**Calculated formation energy and lattice parameter a of crystals of space group Fmm2 that contain molybdenum**

Listed below are 6 crystals of space group Fmm2 that contain molybdenum with their formation energy and lattice parameter a. All values were computed with PET-OMAD-S using UPET.

```
crystal	formation energy (eV/atom)	a (Å)
TaW2Mo2	-0.03	3.162
TaWMo	-0.06	3.175
W2MoSi4Ge2	-0.34	4.580
NbWMoSi6	-0.53	4.555
W4Mo3	0.00	3.143
NbWMo5	-0.02	3.148
```

The largest lattice parameter a in the table belongs to W2MoSi4Ge2 (4.580 Å), the smallest to W4Mo3 (3.143 Å). A higher formation energy generally goes with a smaller lattice parameter a. W2MoSi4Ge2 and NbWMoSi6 depart from this. W2MoSi4Ge2 has the higher formation energy (-0.34 eV/atom against -0.53 eV/atom), yet its lattice parameter a is larger (4.580 Å against 4.555 Å).